The band gap and mean nearest-neighbour distance of crystals that contain lithium

The values in the table below are the band gap and mean nearest-neighbour distance of 14 crystals that contain lithium, calculated with revTPSS using VASP.

| crystal | structure | band gap (eV) | mean nearest-neighbour distance (Å) |
|---|---|---|---|
| LiTiTe2 | P-3m1 | 0.0 | 2.8248 |
| Li2InAu | F-43m | 0.0 | 2.7821 |
| LiAgSe | half-Heusler | 0.3 | 2.6747 |
| LiIr | WC type | 0.0 | 2.6406 |
| LiGa2Ir | Heusler | 0.0 | 2.5974 |
| Rb2Li2Br2O | I4/mmm | 2.2 | 2.5964 |
| LiTiS2 | P-3m1 | 0.0 | 2.4852 |
| LiAgB2Te4 | I-4 | 1.3 | 2.4006 |
| Li2NbBiO6 | Fm-3m | 0.9 | 2.1728 |
| Li2TaSbO6 | R-3 | 3.2 | 1.9724 |
| Li2TaVO6 | R-3 | 1.4 | 1.9167 |
| Li2TaAsO6 | R-3 | 2.9 | 1.8851 |
| LiAgB2O4 | I-4 | 2.5 | 1.6817 |
| LiBO2 | P2_1/c | 5.8 | 1.5004 |

If you separate out the 7 crystals that contain oxygen, their mean band gap is 2.7 eV, against 0.2 eV for the remaining ones. The mean nearest-neighbour distance tends to move opposite to the band gap, in the sense that crystals whose band gap is larger mostly have a smaller mean nearest-neighbour distance. Not every pair fits, though. LiAgSe has a band gap of 0.3 eV and LiTiS2 one of 0.0 eV, so LiAgSe is the one with the larger band gap, and still its mean nearest-neighbour distance of 2.6747 Å is larger than the 2.4852 Å of LiTiS2. Rb2Li2Br2O and Li2NbBiO6 go against it too, since Rb2Li2Br2O has the larger band gap (2.2 eV against 0.9 eV) and yet its mean nearest-neighbour distance is larger than that of Li2NbBiO6 (2.5964 Å against 2.1728 Å). Calculations of this kind don't show whether all of these crystals can actually be made, and some of them exist only on paper.